This table contains 6 point defects in crystals that contain oxygen. Their maximum gap near the Fermi level, distance to the site's neighbours and change in volume per atom were computed with SCAN+rVV10 in VASP.

| crystal | crystal structure | defect | max. gap near the Fermi level (eV) | mean distance to neighbours (Å) | change in volume (%) |
|---|---|---|---|---|---|
| WO3 | P6/mmm | 11.1% Ag | 0.26 | 1.9538 | -0.1 |
| Pb3O4 | Pbam | Al-doped, cell of 28 atoms | 0.88 | 1.9866 | -4.9 |
| MgMoO4 | P2/c | Ag-doped, cell of 24 atoms | 1.24 | 2.1962 | 3.3 |
| SrBi2O4 | C2/m | Cd-doped, cell of 28 atoms | 1.50 | 2.2083 | -1.7 |
| AlAgO2 | P6_3/mmc | 6.25% S | 1.85 | 2.2435 | 4.2 |
| SnO2 | P4_2/mnm | Ge-doped, cell of 24 atoms | 1.33 | 2.2986 | 6.3 |

Values of distance to the site's neighbours extend from 1.9538 Å, calculated for WO3 with 11.1% Ag, up to 2.2986 Å, calculated for Ge-doped SnO2. A general tendency is observed for the distance to the site's neighbours and the maximum gap near the Fermi level to rise together. An exception is formed by Ge-doped SnO2 and Cd-doped SrBi2O4: Ge-doped SnO2 has the larger distance to the site's neighbours (2.2986 Å against 2.2083 Å), yet its maximum gap near the Fermi level is smaller (1.33 eV against 1.50 eV).